The data set covers 14 crystals of space group Fm-3m. For each of them the density and volume per atom were calculated in VASP with OFR2, and the results are listed in the table.

\begin{tabular}{lrr}
\hline
crystal & density (g/cm³) & volume per atom (Å³) \\
\hline
SrYPb6 & 10.201 & 28.889 \\
In3Au & 9.734 & 23.091 \\
AlPt7 & 19.405 & 14.896 \\
Ba2ZrTiO6 & 6.244 & 13.556 \\
AlRh7 & 11.482 & 13.510 \\
AlRu7 & 11.296 & 13.496 \\
Ba2HfTiO6 & 7.412 & 13.374 \\
Ba2TiSnO6 & 6.714 & 13.287 \\
Ba2TiNbO6 & 6.494 & 13.077 \\
Ba2TaAlO6 & 7.660 & 12.542 \\
Ba2NbAlO6 & 6.507 & 12.518 \\
Sr2TaAlO6 & 6.756 & 11.777 \\
Sr2NbAlO6 & 5.531 & 11.742 \\
Sr2VAlO6 & 5.321 & 10.895 \\
\hline
\end{tabular}

The volume per atom ranges from 10.895 Å³ for Sr2VAlO6 up to 28.889 Å³ for SrYPb6. Looking at the volume per atom and the density side by side, the two tend to increase together: a larger volume per atom mostly comes with a higher density. An example that runs the other way is Ba2ZrTiO6, whose volume per atom of 13.556 Å³ is larger than the 12.542 Å³ of Ba2TaAlO6, while its density, 6.244 g/cm³, is lower than the 7.660 g/cm³ found for Ba2TaAlO6. Because density equals the mean atomic mass divided by the volume per atom, it can be computed directly from these two values. Taking the mass in u and the volume in Å³, the quotient times 1.6605 is the density in g/cm³. The mean volume per atom is 12.530 Å³ among the 9 crystals that contain oxygen and 18.776 Å³ among the rest. The volume per atom increases throughout the series Sr2VAlO6 10.895 Å³, Sr2NbAlO6 11.742 Å³, Sr2TaAlO6 11.777 Å³, in which only one element changes, going down its group.